### Crystals that contain indium compared by band gap and density

Each row is one of 7 crystals that contain indium, with its calculated band gap and density. The method was r2SCAN, and the program was VASP 6.6.1.

```
crystal         structure  band gap (eV)  density (g/cm³)
In6NiCu2Ag3Au3         R3          0.000             10.2
ScInS2               R-3m          0.628              4.1
In2Te           CdI2 type          0.000              6.3
YSc2In2N5            Immm          1.508              6.3
Sc2AlInSi4O14          C2          4.584              3.8
In2B3P5              Imm2          0.314              4.2
Al2GaInAs2P2           Cm          1.269              4.1
```

No crystal in the table exceeds In6NiCu2Ag3Au3 in density, at 10.2 g/cm³. None falls below Sc2AlInSi4O14, at 3.8 g/cm³. Density and band gap run in opposite directions, as a rule. A higher density mostly comes with a smaller band gap. Exceptions exist. Take YSc2In2N5: its density, 6.3 g/cm³, is higher than that of ScInS2, 4.1 g/cm³. Yet its band gap, 1.508 eV, is larger than that of ScInS2, 0.628 eV.